Calculated layer spacing, energy above the bulk and band gap for sheets that contain oxygen

This table covers 6 sheets that contain oxygen. For each, the layer spacing, energy above the bulk and band gap were computed with optB88-vdW. CP2K was used.

| crystal | form | layer spacing (Å) | energy above the bulk (J/m²) | band gap (eV) |
|---|---|---|---|---|
| WMoBr4O4 | 2 layers | 8.5238 | 0.2 | 0.7 |
| Bi4BrCl3O4 | 2 layers | 7.7271 | 0.5 | 2.4 |
| Ti2CO2 | 2 layers | 6.0023 | 0.6 | 1.1 |
| CdH2O2 | 3 layers | 4.6332 | 0.6 | 1.9 |
| Nb2O5 | 2 layers | 7.0138 | 0.7 | 2.6 |
| LiH2NO3 | 2 layers | 7.1546 | 0.7 | 2.6 |

On the whole, the band gap is larger in crystals whose energy above the bulk is higher. The trend is not without exceptions. Against this tendency, the band gap of Ti2CO2 (1.1 eV) is smaller than that of Bi4BrCl3O4 (2.4 eV), although Ti2CO2 has a higher energy above the bulk (0.6 J/m² against 0.5 J/m²).